Poisson's ratio, Debye temperature, maximum zone-centre phonon frequency without LO shift and formation energy for a set of crystals of space group Cmmm

Using MACE and MACE-MPA-0, we calculated the Poisson's ratio, Debye temperature, maximum zone-centre phonon frequency without LO shift and formation energy of 10 crystals of space group Cmmm, and the table that follows lists them for each crystal.

```
crystal      Poisson's ratio  elastic Debye temperature (K)  max. phonon at Γ, no LO shift (cm⁻¹)  formation energy (eV/atom)
Co3Ru                   0.26                         506.02                                 207.9                        0.16
Al4CoPtRu2              0.27                         488.20                                 373.8                       -0.77
YZnNi4                  0.29                         392.97                                 282.0                       -0.37
TiNbS4                  0.29                         390.20                                 361.2                       -1.03
Al6NiPt2Ru3             0.30                         446.60                                 373.9                       -0.84
Co3Cu                   0.30                         474.83                                 266.2                        0.12
Ir3O8                   0.33                         474.05                                 783.3                       -0.65
BiAsO4                  0.33                         414.47                                 690.2                       -1.20
TiCo2Mo                 0.36                         387.88                                 238.7                       -0.12
NbOsO4                  0.41                         331.10                                 598.6                       -1.79
```

Crystals with a higher Debye temperature tend to have a lower Poisson's ratio. You can see an exception in Ir3O8 and TiNbS4: Ir3O8 has the higher Debye temperature of the two, 474.05 K compared with 390.20 K, and still its Poisson's ratio (0.33) is higher than that of TiNbS4 (0.29).

You will find one more exception when you look at Al6NiPt2Ru3 and YZnNi4: the Debye temperature of Al6NiPt2Ru3 is higher, 446.60 K against 392.97 K, while its Poisson's ratio is still higher, 0.30 compared with 0.29. TiNbS4 and TiCo2Mo have nearly equal Debye temperatures, 390.20 K and 387.88 K, yet quite different Poisson's ratios, 0.29 and 0.36.